For 16 crystals that contain arsenic, the formation energy, volume per atom and maximum zone-centre phonon frequency without LO shift were calculated with PBEsol using the unnamed plane-wave code and are given below.

| crystal | structure | formation energy (eV/atom) | volume per atom (Å³) | max. phonon at Γ, no LO shift (cm⁻¹) |
|---|---|---|---|---|
| CdPbAs2 | I-42d | 0.0720 | 29.451 | 198.6 |
| AlGa2Sb4As | P-4m2 | 0.0610 | 30.016 | 314.4 |
| Ga2SbAsP2 | Imm2 | -0.0651 | 22.321 | 375.3 |
| Cu2AgAsSe4 | I-42m | -0.0942 | 22.214 | 232.3 |
| Ga4Sb3As | Amm2 | -0.1474 | 27.044 | 231.7 |
| Ga2In3As2P3 | R3m | -0.2296 | 24.320 | 333.9 |
| ZrZn4As2N2 | P4/mmm | -0.2338 | 15.102 | 549.4 |
| Ga5InAs6 | P3m1 | -0.2651 | 23.567 | 269.1 |
| Ga2In2AsP3 | Pmm2 | -0.2684 | 23.283 | 347.1 |
| Mg3Pt3As4 | P-43m | -0.2975 | 20.826 | 266.5 |
| KMnCoAs2 | I-4m2 | -0.3655 | 19.383 | 310.7 |
| CaMgZn4As4 | P2/m | -0.4753 | 19.553 | 231.9 |
| Ta6As5P | P-62m | -0.6731 | 16.752 | 360.2 |
| CeGaNi2As | I4mm | -0.7092 | 16.040 | 257.9 |
| Ce2AsN | R-3m | -1.3275 | 19.787 | 281.3 |
| Rb3As5O9 | P31m | -1.4513 | 20.685 | 826.2 |

A larger volume per atom mostly goes with a higher formation energy. Rb3As5O9 departs from this trend: its volume per atom of 20.685 Å³ exceeds the 15.102 Å³ of ZrZn4As2N2, yet its formation energy of -1.4513 eV/atom is lower than the -0.2338 eV/atom of ZrZn4As2N2.